This table gives the density of states near the Fermi level and Fermi velocity of 7 crystals of two elements as calculated with HSE06 in the unnamed plane-wave code. The geometries come from a prior relaxation with PBEsol, a method other than the one used for the properties. Mean atomic masses were worked out from the formulas and do not depend on the method of calculation.

| crystal | structure | mean atomic mass (u) | DOS within 0.2 eV of the Fermi level (states/eV per atom) | mean Fermi velocity (×10⁵ m/s) |
|---|---|---|---|---|
| AuSn2 | R-3m | 144.8 | 0.4 | 10.333 |
| HgSe | I4/mmm | 139.8 | 0.4 | 8.072 |
| In3Au | Pmm2 | 135.4 | 0.4 | 13.715 |
| AuPd3 | Pmm2 | 129.1 | 0.9 | 3.380 |
| ZrAs | wurtzite | 83.1 | 1.5 | 1.684 |
| ZrAs | R3m | 83.1 | 0.2 | 3.398 |
| ZrAs | NiAs type | 83.1 | 0.5 | 4.812 |

No crystal here exceeds In3Au in Fermi velocity, which reaches 13.715 ×10⁵ m/s, and none falls below ZrAs (wurtzite), which comes to 1.684 ×10⁵ m/s. As a rule, where the Fermi velocity is higher, the mean atomic mass is higher too. The tendency does not hold for ZrAs (NiAs type) compared with AuPd3. With 4.812 ×10⁵ m/s its Fermi velocity is higher than the 3.380 ×10⁵ m/s of AuPd3, while its mean atomic mass of 83.1 u is lower than 129.1 u.